## Crystals of space group P4mm: calculated density of states near the Fermi level and volume per atom

The density of states near the Fermi level and volume per atom shown here for 8 crystals of space group P4mm were obtained by calculation, with LDA as the method and VASP as the program.

| crystal | DOS within 0.2 eV of the Fermi level (states/eV per atom) | volume per atom (Å³) |
|---|---|---|
| Th2BiIO2 | 0.09 | 21.56 |
| HfRu2MoN2 | 0.75 | 12.14 |
| Hf2TaNbCN3 | 0.35 | 10.91 |
| TiRu2MoN2 | 0.77 | 11.47 |
| NbPtIrRu | 0.73 | 14.81 |
| HfVW2N2 | 0.43 | 11.70 |
| TiNb2Cu6Pt | 0.77 | 13.07 |
| Al3NiIrRu | 0.27 | 12.56 |

In this set, the density of states near the Fermi level does not follow the volume per atom in any recognisable way. As a rule, LDA gives volumes a little smaller than measurement, so the densities it gives are a little too high.